Comparing crystals of space group P3m1 by density of states near the Fermi level, lattice parameter a and density

Here the calculated density of states near the Fermi level, lattice parameter a and density are shown for 9 crystals of space group P3m1. The values come from PBE+D3(BJ) calculations carried out in GPAW 26.7.0. Unlike the other columns, the mean atomic mass needs no calculation, since it is fixed by the formula alone.

| crystal | DOS within 0.2 eV of the Fermi level (states/eV per atom) | a (Å) | mean atomic mass (u) | density (g/cm³) |
|---|---|---|---|---|
| HfVSnTe6 | 0.589 | 3.91 | 124 | 7.38 |
| IrAsI | 0.452 | 3.80 | 131 | 9.78 |
| ZrHfVTe6 | 0.487 | 3.79 | 121 | 7.53 |
| HfTaSe3S | 0.418 | 3.55 | 105 | 7.97 |
| TaNbSe3S | 0.853 | 3.39 | 90 | 7.44 |
| NbWTe2S2 | 0.636 | 3.39 | 99 | 7.75 |
| TiMoSe3S | 0.206 | 3.32 | 69 | 5.83 |
| TaVSe2S2 | 0.607 | 3.30 | 76 | 6.58 |
| PtW2S6 | 0.351 | 3.21 | 84 | 7.83 |

Looking at the lattice parameter a column, HfVSnTe6 comes out on top with 3.91 Å and PtW2S6 at the bottom with 3.21 Å. As a general tendency, the mean atomic mass and the lattice parameter a rise together: crystals whose mean atomic mass is higher usually have a larger lattice parameter a. This does not hold for PtW2S6 and TiMoSe3S. Although PtW2S6 has the higher mean atomic mass of the two (84 u against 69 u), its lattice parameter a is smaller, at 3.21 Å against 3.32 Å.

Whether each of these crystals can be made is not something these calculations show, and some exist only on paper.